### Calculated change in volume per atom, maximum gap near the Fermi level and distance to the site's neighbours of point defects in crystals that contain molybdenum

The table lists 7 point defects in crystals that contain molybdenum together with their change in volume per atom, maximum gap near the Fermi level and distance to the site's neighbours. All values were calculated with r2SCAN+rVV10 in the unnamed plane-wave code.

```
crystal,crystal structure,defect,change in volume (%),max. gap near the Fermi level (eV),mean distance to neighbours (Å)
MoO3,Pnma,25% Fe,-2.861,0.272,1.7385
W2Mo2Te5Se2S,Cm,"P-doped, cell of 24 atoms",-1.522,0.437,2.4027
W3MoTe8,P-6m2,4.17% As,-1.374,0.438,2.5215
WMoSe4,P-6m2,"Cl-doped, cell of 24 atoms",-0.954,0.682,2.5083
MoTeS,R3m,8.33% As,-0.518,0.430,2.5400
MoTe2,P6_3/mmc,"Ti-doped, cell of 24 atoms",0.595,0.574,2.7182
MoSe2,P6_3/mmc,"Cu-doped, cell of 24 atoms",0.769,0.358,2.5258
```

There is a general trend between the change in volume per atom and the distance to the site's neighbours. It is not strict, but a larger change in volume per atom mostly means a larger distance to the site's neighbours. An exception to the trend: Cl-doped WMoSe4 has a larger change in volume per atom than W3MoTe8 with 4.17% As (-0.954 % against -1.374 %), but a smaller distance to the site's neighbours (2.5083 Å against 2.5215 Å).